This table covers 9 point defects in crystals that contain nickel. Its columns show the maximum gap near the Fermi level and maximum atomic spin moment. Each value is the result of a calculation with PBEsol, done in GPAW 26.7.0.

```
crystal	crystal structure	defect	max. gap near the Fermi level (eV)	max. spin moment of an atom (μB)
GeNi2O4	spinel	H interstitial, cell of 29 atoms	0.38	1.5
CsKNiF6	F-43m	F vacancy, cell of 35 atoms	0.81	0.7
Zr2NiPdSn2	R3m	Pd-on-Zr antisite (10-fold site), cell of 24 atoms	0.40	0.0
NiPtF6	R-3	Pt vacancy, cell of 31 atoms	0.27	1.6
Na2NiO2	Immm	25% Al, −0.5% biaxial strain in the (100) plane	0.31	0.6
K2NiO2	I4/mmm	Cu interstitial, −1% biaxial strain in the (001) plane, cell of 26 atoms	0.30	1.3
MgTi2NiO6	R3	Ti-on-Ni antisite, cell of 40 atoms	0.84	1.3
K2NiF4	I4/mmm	Ni vacancy, cell of 27 atoms	2.45	1.2
CsNiCl3	P6_3/mmc	25% Cu	2.50	1.5
```

The maximum atomic spin moment ranges from 0.0 μB for the Pd-on-Zr antisite in Zr2NiPdSn2 up to 1.6 μB for the Pt vacancy in NiPtF6. In this set, the maximum gap near the Fermi level does not track the maximum atomic spin moment. The two seem unrelated.